For 8 crystals that contain carbon I computed the density of states near the Fermi level, maximum zone-centre phonon frequency without LO shift, formation energy and density using PBE as implemented in Quantum ESPRESSO. The values are collected below.

| crystal | DOS within 0.2 eV of the Fermi level (states/eV per atom) | max. phonon at Γ, no LO shift (cm⁻¹) | formation energy (eV/atom) | density (g/cm³) |
|---|---|---|---|---|
| Nb4CS2N (P-3m1) | 0.55 | 636.00 | -0.887 | 7.0 |
| Nb3CN2 (P-6m2) | 0.42 | 654.11 | -0.878 | 7.9 |
| Li2Be2TeC (P4mm) | 0.17 | 850.09 | -0.085 | 3.6 |
| TiC (rock salt) | 0.15 | 513.51 | -0.895 | 4.9 |
| MoC (rock salt) | 0.64 | 375.50 | 0.098 | 8.6 |
| MoSi3C4 (P3m1) | 0.17 | 819.29 | 0.000 | 4.3 |
| NbC (rock salt) | 0.37 | 518.43 | -0.613 | 7.7 |
| NbSiC2 (R3m) | 0.47 | 683.30 | 0.096 | 4.9 |

Of all entries, Li2Be2TeC comes out with the highest maximum zone-centre phonon frequency without LO shift (850.09 cm⁻¹), while MoC has the lowest (375.50 cm⁻¹). I see the maximum zone-centre phonon frequency without LO shift and the density moving in opposite directions in most cases: a crystal with a higher maximum zone-centre phonon frequency without LO shift usually has a lower density.

Nb3CN2 does not fit this: its maximum zone-centre phonon frequency without LO shift is higher than that of TiC (654.11 cm⁻¹ against 513.51 cm⁻¹), yet its density is higher (7.9 g/cm³ against 4.9 g/cm³). I note that TiC and NbC share nearly the same maximum zone-centre phonon frequency without LO shift (513.51 cm⁻¹, 518.43 cm⁻¹) but differ clearly in density (4.9 g/cm³, 7.7 g/cm³).